This table covers 12 crystals of space group I4/mmm. Their maximum zone-centre phonon frequency without LO shift and mean nearest-neighbour distance were calculated with PBE using VASP.

```
crystal   max. phonon at Γ, no LO shift (cm⁻¹)  mean nearest-neighbour distance (Å)
Sc4GaN5                                  679.0                               2.2009
Hf2TaC3                                  644.3                               2.2633
Ba2PbO4                                  514.3                               2.3054
BaS2                                     475.7                               2.4943
Al3Ni                                    366.1                               2.7134
AlPt2                                    337.2                               2.6045
BaMo2As2                                 281.4                               2.7573
Zr2Cu                                    208.9                               2.8654
Zr2Au                                    207.6                               2.9967
Zr2Ag                                    196.8                               3.0404
WAs2                                     182.3                               2.6801
Ga2In3                                   117.0                               3.0865
```

In this set the maximum zone-centre phonon frequency without LO shift is highest for Sc4GaN5 (679.0 cm⁻¹) and lowest for Ga2In3 (117.0 cm⁻¹). A larger mean nearest-neighbour distance goes, on the whole, with a lower maximum zone-centre phonon frequency without LO shift. Against the trend, Zr2Cu combines a larger mean nearest-neighbour distance than WAs2 (2.8654 Å versus 2.6801 Å) with a higher maximum zone-centre phonon frequency without LO shift (208.9 cm⁻¹ versus 182.3 cm⁻¹). Split by whether they contain zirconium, the crystals give mean maximum zone-centre phonon frequencies without LO shift of 204.4 cm⁻¹ for the 3 that do and 399.7 cm⁻¹ for the others. Replacing one element by the next in its group gives no steady trend in maximum zone-centre phonon frequency without LO shift: Zr2Cu 208.9 cm⁻¹, Zr2Ag 196.8 cm⁻¹, Zr2Au 207.6 cm⁻¹.